Below are 20 crystals that contain germanium with their shear modulus and bulk modulus. We computed them with PBE, using the unnamed code.

```
crystal              shear modulus (GPa)  bulk modulus (GPa)
WMoSi3Ge (Amm2)                   172.14              199.72
GeSnO4 (P2_1/c)                    99.32              181.15
Ti2NiIrGe2 (Pmn2_1)                75.54              171.21
GeSn (wurtzite)                    29.32               45.96
AlRu2Ge (P4/mmm)                   99.88              212.51
Ge2SiN4 (Cc)                      113.48              205.28
GeSn (zinc blende)                 28.90               45.39
Zr2GeO6 (C2)                       11.06                7.39
HfTiSi2Ge2 (F222)                  93.57              124.63
SiGeO4 (Cmmm)                     157.15              237.24
Si3Ge4Sn (P-43m)                   46.61               64.48
Ge2SnO6 (C2)                       16.90               29.44
Hf2GeN4 (I-42d)                    69.06              147.26
W2Si3Ge (Amm2)                    175.55              206.07
Ge3C5 (P-43m)                     176.39              205.71
WSiGe (Pmmn)                      156.97              193.24
SiGe (Pmma)                        54.99               74.01
ZrGeO4 (P2/c)                      45.43              163.81
MgGeN2 (R3m)                       68.40              128.06
GeSn2C (P-4m2)                     36.61               68.61
```

In shear modulus, Zr2GeO6 sits at the bottom with 11.06 GPa. Ge3C5 sits at the top with 176.39 GPa. Crystals with a higher bulk modulus mostly have a higher shear modulus as well. AlRu2Ge is an exception. Its bulk modulus is higher than that of WMoSi3Ge (212.51 GPa against 199.72 GPa), but its shear modulus is lower (99.88 GPa against 172.14 GPa). Crystals that contain tungsten (3 of them) average 168.22 GPa in shear modulus, the rest 71.92 GPa. These results say nothing about whether all the crystals can be made. Some exist only in calculations.